Listed here are 16 crystals that contain magnesium together with their effective hole mass, band gap and density, each obtained from a rev-vdW-DF2 calculation in VASP 6.6.1.

| crystal | structure | hole mass (mₑ) | band gap (eV) | density (g/cm³) |
|---|---|---|---|---|
| MgSn3O4 | Amm2 | 0.9 | 0.96 | 5.17 |
| MgPb2S3 | P-3m1 | 0.2 | 0.42 | 6.33 |
| MgGe2SnO4 | Cm | 1.6 | 1.27 | 5.26 |
| Ca2MgS3 | Immm | 0.5 | 2.55 | 2.63 |
| MgPbS2 | R3m | 0.8 | 1.19 | 4.36 |
| MgPbSe2 | Cm | 0.2 | 0.62 | 6.01 |
| Mg3ZnI8 | P-3m1 | 0.6 | 2.10 | 4.75 |
| Ca2MgSe3 | Immm | 0.4 | 2.24 | 3.92 |
| MgZnI4 | P2/m | 0.7 | 1.88 | 5.00 |
| Mg2SiSnSb4 | I-4 | 0.1 | 0.56 | 4.31 |
| MgZn3I8 | P-3m1 | 0.6 | 1.85 | 5.26 |
| MgO | rock salt | 0.9 | 4.76 | 3.56 |
| Mg3Sn5O8 | P4mm | 1.5 | 1.17 | 4.67 |
| MgGeO2 | Pnma | 1.0 | 1.28 | 3.92 |
| Sr2MgS3 | P-3m1 | 0.5 | 2.41 | 3.45 |
| MgTi2GeO6 | R3 | 6.9 | 1.64 | 4.33 |

At 6.33 g/cm³, the density of MgPb2S3 is the highest listed, whereas that of Ca2MgS3, at 2.63 g/cm³, is the lowest. There is a broad tendency for the band gap to move opposite to the density, so that a higher density mostly comes with a smaller band gap. Compare MgZn3I8 with Mg2SiSnSb4. The former has the higher density, 5.26 g/cm³ against 4.31 g/cm³, but its band gap is larger, 1.85 eV against 0.56 eV.